Zinc-doped crystals: change in volume per atom and distance to the site's neighbours

Recorded below are the change in volume per atom and distance to the site's neighbours of 10 zinc-doped crystals. Every value was calculated with PET-OMat-S using UPET.

| crystal | crystal structure | defect | change in volume (%) | mean distance to neighbours (Å) |
|---|---|---|---|---|
| NiPd | R-3m | Zn-doped, cell of 32 atoms | 0.60 | 2.6925 |
| MgCd5Te6 | P3m1 | Zn-doped, cell of 36 atoms | -1.15 | 2.7095 |
| AlGa2In3N6 | P3m1 | Zn-doped, cell of 36 atoms | -1.31 | 2.0333 |
| MgF2 | P4_2/mnm | Zn-doped, cell of 24 atoms | 0.99 | 2.0635 |
| NiPdSi2 | Pmn2_1 | Zn-doped, cell of 32 atoms | 0.30 | 2.5856 |
| NaAlSi | P4/nmm | Zn-doped, +0.75% biaxial strain in the (001) plane, cell of 24 atoms | 0.29 | 2.5989 |
| LiF | rock salt | Zn-doped, cell of 54 atoms | -0.21 | 2.0299 |
| MgAl4 | P-1 | Zn-doped, cell of 35 atoms | -1.06 | 2.8905 |
| Ba2In2O5 | Ima2 | Zn-doped, cell of 36 atoms | -0.87 | 2.2627 |
| MgGeO3 | R-3 | Zn-doped, cell of 40 atoms | 0.32 | 2.1682 |

The distance to the site's neighbours and the change in volume per atom show no evident connection here. Similar values of distance to the site's neighbours need not imply similar values of change in volume per atom: Zn-doped AlGa2In3N6 and Zn-doped MgF2 have 2.0333 Å and 2.0635 Å, but -1.31 % and 0.99 %. No crystal in the table exceeds Zn-doped MgAl4 in distance to the site's neighbours (2.8905 Å), and none falls below Zn-doped LiF (2.0299 Å).